VASP calculations with r2SCAN+D3(BJ) give the minimum direct gap and volume per atom of the 7 crystals of space group P4/nmm listed here.

```
crystal  minimum direct gap (eV)  volume per atom (Å³)
PCl5                         1.6                 26.18
BaCuSF                       1.9                 18.62
ZnSe                         2.1                 22.12
BiIO                         2.2                 24.59
BaPbF4                       4.6                 17.09
SrPbF4                       4.7                 15.90
CaPbF4                       4.7                 15.11
```

Crystals with a larger minimum direct gap mostly have a smaller volume per atom. The trend does not hold for BiIO and BaCuSF: with a larger minimum direct gap (2.2 eV against 1.9 eV), BiIO has a larger volume per atom (24.59 Å³ against 18.62 Å³). The 4 crystals that contain fluorine have a mean volume per atom of 16.68 Å³, against 24.30 Å³ for the rest.